Density of states near the Fermi level and mean nearest-neighbour distance of films that contain silver

This table holds calculated density of states near the Fermi level and mean nearest-neighbour distance for 8 films that contain silver. The calculations used LDA and were run in VASP 6.6.1.

```
crystal          crystal structure                     film  DOS within 0.2 eV of the Fermi level (states/eV per atom)  mean nearest-neighbour distance (Å)
Ag2F(10-10)              CdI2 type                    5.0 Å                                                       0.18                                2.323
AgAuSeS(11-20)                 R3m                    8.0 Å                                                       0.51                                2.377
Li3Ag2(11-20)                    –   8 Å, Ag at the surface                                                       0.35                                2.546
SrCuAgSi(11-20)                R3m                    8.4 Å                                                       0.32                                2.565
AgAuSiSn(10-10)                  –   7 Å, Si at the surface                                                       0.36                                2.596
CuAg2(001)                       –  12 Å, Cu at the surface                                                       0.28                                2.669
MgAg2(001)                    Immm                    4.4 Å                                                       0.34                                2.800
InAg(100)                        –   7 Å, In at the surface                                                       0.37                                2.858
```

Knowing the density of states near the Fermi level of a crystal here says little about its mean nearest-neighbour distance. AgAuSeS(11-20) and Ag2F(10-10) mark the two ends of the density of states near the Fermi level range. The value is 0.51 states/eV per atom for AgAuSeS(11-20) and 0.18 states/eV per atom for Ag2F(10-10).